# Electron affinity and maximum atomic spin moment of films that contain oxygen: calculated values

For 13 films that contain oxygen, the electron affinity and maximum atomic spin moment were computed with PBEsol in Quantum ESPRESSO, and the results appear in the table.

| crystal | crystal structure | film | electron affinity (eV) | max. spin moment of an atom (μB) |
|---|---|---|---|---|
| Cs2NiO2(110) | I4/mmm | 6.2 Å | 2.38 | 1.195 |
| MoO2(111) | – | 8 Å, O at the surface | 4.52 | 1.203 |
| NbVO4(110) | I4_1md | 4.7 Å | 5.04 | 1.289 |
| NiWO4(001) | P2/c | 7.4 Å | 5.98 | 1.479 |
| NiP2O6(11-20) | P-31m | 9.0 Å | 6.00 | 1.560 |
| YCrO3(001) | Pnma | 10.4 Å | 3.45 | 2.236 |
| TaCrO4(110) | I4_1md | 4.7 Å | 5.03 | 2.252 |
| BaFe2S2O(100) | Pmmn | 3.8 Å | 4.08 | 2.307 |
| LiCoPO4(100) | I-4 | 11.9 Å | 5.22 | 2.352 |
| MnO2(001) | Pnma | 7.0 Å | 5.99 | 2.388 |
| La2FeS2O2(010) | C2/m | 5.8 Å | 2.04 | 2.986 |
| Li2FeCoO4(010) | C2/m | 5.6 Å | 4.55 | 3.261 |
| MnWO4(001) | P2/c | 5.0 Å | 4.13 | 3.787 |

The maximum atomic spin moment ranged from 1.195 μB for Cs2NiO2(110) to 3.787 μB for MnWO4(001). The electron affinities did not follow the maximum atomic spin moments in any evident way. The mean maximum atomic spin moment was 1.411 μB for the 3 crystals that contain nickel and 2.406 μB for the remainder. The maximum atomic spin moment hardly separated Cs2NiO2(110) from MoO2(111) (1.195 μB against 1.203 μB). The electron affinity did, at 2.38 eV against 4.52 eV.